# Table of calculated volume per atom and density for crystals that contain yttrium

For 8 crystals that contain yttrium, the volume per atom and density were calculated with PBE. The calculations were performed with VASP, and the results are collected in the table. The mean atomic mass is not a calculated quantity. It follows directly from the chemical formula.

```
crystal	volume per atom (Å³)	density (g/cm³)	mean atomic mass (u)
Y2I3 (P-3m1)	33.08	5.61	111.70
Y3Cr (Cu3Au type)	27.67	4.78	79.68
Y3Si2F (R-3m)	27.75	3.41	56.98
Y4N3 (P6/mmm)	30.57	3.09	56.81
Y4C3 (Pm-3m)	18.57	5.00	55.95
Y2Si2F (P-3m1)	19.20	4.38	50.60
YBe (CsCl type)	19.94	4.08	48.96
Y2F3 (P-4m2)	16.27	4.79	46.96
```

Where the mean atomic mass is higher, the volume per atom is mostly larger too. An exception to this trend is Y3Cr: its mean atomic mass is higher than that of Y4N3 (79.68 u vs 56.81 u), yet its volume per atom is smaller (27.67 Å³ vs 30.57 Å³). Of the crystals listed, Y2I3 has the largest volume per atom (33.08 Å³) and Y2F3 the smallest volume per atom (16.27 Å³).